# Point defects in crystals that contain chlorine: maximum gap near the Fermi level and maximum atomic spin moment

Below you will find 6 point defects in crystals that contain chlorine, each with its maximum gap near the Fermi level and maximum atomic spin moment as calculated in VASP with MS2. Before these calculations, the structures were relaxed with PBEsol, which is a different method from the one used for the values here.

```
crystal    crystal structure                             defect  max. gap near the Fermi level (eV)  max. spin moment of an atom (μB)
Rb2CdCl4              I4/mmm       Cd vacancy, cell of 34 atoms                                 3.9                             0.219
CsICl2                  R-3m         Te-doped, cell of 32 atoms                                 1.6                             0.406
LaB2ClO4                 P-1          N-doped, cell of 32 atoms                                 3.1                             0.569
CaH2CClO3               C2/m  Li interstitial, cell of 33 atoms                                 3.2                             0.167
LiBiCl6                  R-3         Zn-doped, cell of 32 atoms                                 2.9                             0.044
Cs6BrCl5                Cmmm                             20% Se                                 2.9                             0.553
```

I could not find any clear connection between the maximum atomic spin moment and the maximum gap near the Fermi level in these crystals. The maximum atomic spin moment ranges from 0.044 μB for Zn-doped LiBiCl6 up to 0.569 μB for N-doped LaB2ClO4.